# Results for crystals of three elements: effective hole mass and minimum direct gap

The effective hole mass and minimum direct gap of 7 crystals of three elements were computed in CP2K at the PBE+D3 level and are listed here. The crystal structures were relaxed beforehand with PBEsol. The mean atomic mass comes from the chemical formula, not from the calculations.

| crystal | hole mass (mₑ) | minimum direct gap (eV) | mean atomic mass (u) |
|---|---|---|---|
| Cd4HgS5 (P6_3mc) | 0.374 | 0.7 | 81.05 |
| GaInO3 (R3c) | 1.527 | 1.8 | 46.51 |
| Al5In2P7 (I-4m2) | 0.327 | 1.5 | 41.53 |
| RbLiS2 (P3m1) | 1.434 | 1.4 | 39.13 |
| Na2GeO3 (Cmc2_1) | 3.315 | 3.4 | 27.77 |
| Mg5Zn2O7 (C2/m) | 1.540 | 3.4 | 26.02 |
| SiCO4 (C222_1) | 1.943 | 6.5 | 17.35 |

Where the effective hole mass is larger, the minimum direct gap is usually larger too. Compare Cd4HgS5 with Al5In2P7: the effective hole mass is 0.374 mₑ against 0.327 mₑ, while the minimum direct gap is 0.7 eV against 1.5 eV, so Cd4HgS5 has the smaller minimum direct gap despite the larger effective hole mass. A mean effective hole mass of 2.081 mₑ holds for the 4 crystals that contain oxygen. The remaining ones average 0.712 mₑ. Of all entries, Na2GeO3 reaches the largest effective hole mass (3.315 mₑ) and Al5In2P7 the smallest (0.327 mₑ).